## Progress table: transverse speed of sound, Poisson's ratio, Young's modulus and bulk modulus of crystals that contain zinc

Below are the transverse speed of sound, Poisson's ratio, Young's modulus and bulk modulus for 12 crystals that contain zinc. I obtained every value from MACE-MPA-0 calculations run in MACE 0.3.16.

```
crystal         structure  transverse speed of sound (km/s)  Poisson's ratio  Young's modulus (GPa)  bulk modulus (GPa)
Ti2MnZnO6              R3                              3.49            0.353                  154.6               174.9
MnZn3O4             Pm-3m                              2.93            0.356                  143.9               166.9
Mg3ZnSi4O12            C2                              4.09            0.252                  134.8                90.7
Mg5ZnAl3GaO12          Cm                              3.61            0.359                  128.3               151.9
Mn3Zn2Au             Cmmm                              2.31            0.293                  127.7               103.0
ScZn3InO6             R3m                              2.96            0.340                  124.0               129.4
MgZnO2               P3m1                              3.24            0.346                  116.7               125.9
Zn3WN4             Pmc2_1                              2.34            0.328                  102.2                99.0
Zn2Be3CdTe3Se3       P31m                              2.37            0.288                   73.5                57.8
CaZnO2               P3m1                              2.50            0.380                   64.7                89.6
Ca2ZnCdO4           P-42m                              2.28            0.377                   59.0                79.9
Zn2Al7              P-31m                              2.37            0.377                   56.1                75.8
```

Of the crystals in the table, Ti2MnZnO6 has the highest bulk modulus (174.9 GPa) and Zn2Be3CdTe3Se3 the lowest bulk modulus (57.8 GPa). On the whole, a higher bulk modulus is mostly found in the crystals whose Young's modulus is higher. I note an exception in Mg3ZnSi4O12 compared with ScZn3InO6: its Young's modulus is higher (134.8 GPa versus 124.0 GPa), while its bulk modulus is lower (90.7 GPa versus 129.4 GPa). Among the crystals that contain manganese, 3 in all, the bulk modulus averages 148.3 GPa, against 100.0 GPa for the others. Whether all of these crystals can actually be made is not shown by calculations like these, and some of them exist only on paper.